The table below lists the change in volume per atom and distance to the site's neighbours of 10 point defects in crystals that contain copper. All values were calculated with PBEsol using the unnamed plane-wave code.

| crystal | crystal structure | defect | change in volume (%) | mean distance to neighbours (Å) |
|---|---|---|---|---|
| Ni3Cu3Sb2 | P-4m2 | Pb-doped, cell of 32 atoms | 0.646 | 2.693 |
| GaCuW2O8 | P2 | 12.5% N | 0.749 | 1.901 |
| Cu2O | Pn-3m | 12.5% N | -0.415 | 1.790 |
| In4CuAg3Te8 | P-4 | Ge-doped, cell of 32 atoms | -0.402 | 2.755 |
| Nb2Al5Cu2Rh5 | P4mm | 10% Sn | 1.741 | 2.663 |
| Cu3PSe4 | Pmn2_1 | Mn-doped, cell of 32 atoms | 1.340 | 2.422 |
| NbCu3S4 | P-43m | 12.5% Cl | 1.066 | 2.741 |
| Al2Cu | I4/mcm | 12.5% Ir | 1.040 | 2.551 |
| SrCuO2 | P4/mmm | 25% Sb | 5.520 | 2.077 |
| Cu2ZnSnSe4 | I-4 | As-doped, cell of 32 atoms | 3.607 | 2.629 |

In this table the distance to the site's neighbours and the change in volume per atom show no clear relation to each other. On average, the distance to the site's neighbours is 1.923 Å for the 3 crystals that contain oxygen and 2.636 Å for the rest.